For 12 crystals that contain selenium, band gaps were computed. The method was HSE06+D3(BJ), and the program was VASP 6.6.1. The table shows the results. Before these calculations, the structures had been relaxed with r2SCAN+D3(BJ). The mean atomic mass is not a calculated result. It follows from the formula.

| crystal | mean atomic mass (u) | band gap (eV) |
|---|---|---|
| TaPt2Te3Se3 (P3m1) | 132 | 0.00 |
| NbPt2Te3Se3 (P3m1) | 123 | 0.00 |
| Sb4Te3Se3 (C2/m) | 111 | 0.24 |
| TaPt2Se4S2 (P3m1) | 106 | 0.00 |
| Bi2Sb2Se3S3 (Cm) | 99 | 0.65 |
| Sn3TeSe8 (R-3m) | 93 | 0.34 |
| As2Se3 (Pnma) | 77 | 1.26 |
| GeSnSe2S2 (P1) | 69 | 2.51 |
| P8Se11S (P1) | 57 | 2.60 |
| Se2C (Pbcn) | 57 | 2.84 |
| BSe (R-3m) | 45 | 2.67 |
| BeSe (NiAs type) | 44 | 1.09 |

Where the mean atomic mass is higher, the band gap is mostly smaller. P8Se11S and BeSe break the trend. The mean atomic mass is higher for P8Se11S (57 u) than for BeSe (44 u). The band gap is larger for P8Se11S (2.60 eV) than for BeSe (1.09 eV).